We computed the densities of states near the Fermi level of 17 crystals that contain tungsten with PBE in Quantum ESPRESSO. The values are listed below. The geometries entering these calculations come from a prior relaxation with LDA. No calculation is needed for the mean atomic mass, which follows from the formula.

| crystal | DOS within 0.2 eV of the Fermi level (states/eV per atom) | mean atomic mass (u) |
|---|---|---|
| TiWO5 (Amm2) | 0.08 | 45 |
| CsKWF6 (F-43m) | 1.62 | 52 |
| NbWO4 (Cmmm) | 0.47 | 57 |
| WSiC2 (P6_3mc) | 0.35 | 59 |
| CrWMo2N4 (P-3m1) | 0.46 | 60 |
| TiZn6W (P4/mmm) | 0.35 | 78 |
| Al2W (Cmmm) | 0.57 | 79 |
| HfZn6W (P4/mmm) | 0.28 | 94 |
| TaCo3CuW (R3m) | 1.29 | 101 |
| HfCrW2N2 (P4mm) | 0.34 | 104 |
| HfW2MoN2 (P4mm) | 0.32 | 112 |
| Nb2WMo (P2/m) | 0.58 | 116 |
| WAs (I4_1md) | 0.62 | 129 |
| Nb2W2Mo (I4/mmm) | 0.53 | 130 |
| AgIrWMo (Pmm2) | 0.67 | 145 |
| TaWMo (Fmm2) | 0.46 | 154 |
| W2Mo (Cmme) | 0.52 | 155 |

The density of states near the Fermi level does not follow the mean atomic mass in any obvious way here. The density of states near the Fermi level is highest for CsKWF6 (1.62 states/eV per atom) and lowest for TiWO5 (0.08 states/eV per atom).